# Densities of states near the Fermi level in a set of crystals of three elements

I calculated the densities of states near the Fermi level of 11 crystals of three elements with r2SCAN+D3(BJ)-ATM in the unnamed code and list the results in the table below. The structures used here had been relaxed beforehand with PBE+D3(BJ), a different method. I list the mean atomic mass for reference. It follows from the chemical formula rather than from the calculations.

\begin{tabular}{lrr}
\hline
crystal & mean atomic mass (u) & DOS within 0.2 eV of the Fermi level (states/eV per atom) \\
\hline
LaVTe4 (P2/m) & 117 & 0.66 \\
LaVSe4 (P2/m) & 84 & 0.57 \\
HfVS4 (P2/m) & 60 & 0.34 \\
GaSbTe3 (C2/m) & 115 & 0.34 \\
SrHfTe6 (Amm2) & 129 & 0.32 \\
CaTe3N (R-3) & 87 & 0.24 \\
LaVS4 (P2/m) & 53 & 0.18 \\
SnTeS (P2\_1/m) & 93 & 0.18 \\
Hf2Te3S3 (Pm) & 104 & 0.15 \\
Sb4As3Br3 (C2/m) & 95 & 0.11 \\
PtSnSe4 (C2/m) & 105 & 0.08 \\
\hline
\end{tabular}

No consistent trend links the mean atomic mass to the density of states near the Fermi level among these crystals.